Calculations with MACE-MPA-0 in MACE provided the density and lattice parameter a of the 6 crystals of space group I4/mcm that contain tin collected in the following table.

| crystal | density (g/cm³) | a (Å) |
|---|---|---|
| CoSn2 | 8.8 | 6.3567 |
| SnS2 | 4.4 | 6.1124 |
| BaSnO3 | 6.9 | 5.9173 |
| SrSnO3 | 6.2 | 5.7431 |
| MgSnO3 | 5.2 | 5.5697 |
| FeSn2 | 8.5 | 5.4009 |

Within this table, the lattice parameter a and the density show no clear relation to each other. Among the crystals in the table, CoSn2 has the largest lattice parameter a, at 6.3567 Å, and FeSn2 has the smallest lattice parameter a, at 5.4009 Å.